The following table gives the ionisation energy and band gap of 7 films with (110) faces. The values are results of PBEsol calculations carried out in Quantum ESPRESSO 7.5. Structural relaxation preceded these calculations and was done with r2SCAN.

```
crystal     crystal structure    film  ionisation energy (eV)  band gap (eV)
AlAs(110)         zinc blende   6.1 Å                    5.39           0.33
SrC2(110)              I4/mmm   8.7 Å                    4.60           1.66
NaNO2(110)               Imm2  15.2 Å                    5.67           2.34
AlSb(110)         zinc blende   8.8 Å                    4.91           0.76
NaH(110)            rock salt  10.2 Å                    4.12           2.83
BeS(110)          zinc blende  15.5 Å                    6.43           2.64
SiO2(110)              C222_1   8.8 Å                    7.04           2.79
```

Between ionisation energy and band gap the table reveals no consistent trend. The largest band gap belongs to NaH(110) (2.83 eV) and the smallest to AlAs(110) (0.33 eV).